In this experiment 6 point defects in crystals that contain barium were calculated with PBEsol in VASP 6.6.1, and their distance to the site's neighbours, maximum atomic spin moment and density of states near the Fermi level are set out below.

| crystal | crystal structure | defect | mean distance to neighbours (Å) | max. spin moment of an atom (μB) | DOS within 0.4 eV of the Fermi level (states/eV per atom) |
|---|---|---|---|---|---|
| Ba2TaFeO6 | P4/mmm | 16.7% N | 1.91 | 2.616 | 0.20 |
| BaNiS2 | P4/nmm | 12.5% Fe | 2.27 | 1.926 | 0.53 |
| BaAl9Fe2 | P6/mmm | Mn-doped, cell of 24 atoms | 2.47 | 1.080 | 0.59 |
| Ba2CoWO6 | Fm-3m | Sb-doped, cell of 40 atoms | 2.13 | 2.389 | 0.26 |
| BaMn2Sb2 | I4/mmm | 25% Mo | 2.65 | 3.465 | 0.71 |
| BaTi2As2O | P4/mmm | Mn-doped, cell of 24 atoms | 1.97 | 2.751 | 0.59 |

The density of states near the Fermi level and the distance to the site's neighbours broadly go together: crystals whose density of states near the Fermi level is higher mostly have a larger distance to the site's neighbours. The tendency fails for Mn-doped BaTi2As2O relative to BaNiS2 with 12.5% Fe: the density of states near the Fermi level is higher for Mn-doped BaTi2As2O (0.59 states/eV per atom, as against 0.53 states/eV per atom), whereas the distance to the site's neighbours is smaller (1.97 Å, as against 2.27 Å). Of the crystals in the table, BaMn2Sb2 with 25% Mo has the largest distance to the site's neighbours, at 2.65 Å, and Ba2TaFeO6 with 16.7% N the smallest, at 1.91 Å. The 3 crystals that contain oxygen have a mean distance to the site's neighbours of 2.00 Å, the remainder one of 2.46 Å.